The table lists net spin moment per atom, mean nearest-neighbour distance and density for 11 crystals that contain iron, calculated with r2SCAN in VASP. Some of these crystals exist only on paper, and calculations of this kind do not show which of them can be made.

```
crystal                    net moment per atom (μB)  mean nearest-neighbour distance (Å)  density (g/cm³)
FeSn (P6/mmm)                                   1.2                                2.678              7.9
Al4FeOs (Pmc2_1)                                0.2                                2.528              7.2
FeCo3 (Cu3Au type)                              2.0                                2.500              8.7
BaYFe2O5 (P4/mmm)                               1.0                                2.125              6.0
SrLuFe2O5 (P4/mmm)                              0.9                                2.090              6.9
GaFeO3 (cubic perovskite)                       0.6                                2.013              5.6
SrTiFe2O6 (P4/mmm)                              0.9                                2.013              5.3
Ti2FeNiO6 (R3)                                  0.6                                1.921              5.0
NbFeO4 (P2/c)                                   0.8                                1.918              5.4
GeFe2O4 (spinel)                                1.1                                1.877              5.6
CaFeSi2O6 (C2/c)                                0.4                                1.735              3.7
```

As a rule, the entries with larger mean nearest-neighbour distances also show higher densities. The trend breaks for SrTiFe2O6 and GeFe2O4. Although the mean nearest-neighbour distance of SrTiFe2O6 is larger, at 2.013 Å against 1.877 Å, its density of 5.3 g/cm³ is lower than the 5.6 g/cm³ of GeFe2O4. Of all entries, FeSn reaches the largest mean nearest-neighbour distance (2.678 Å), while CaFeSi2O6 has the smallest (1.735 Å).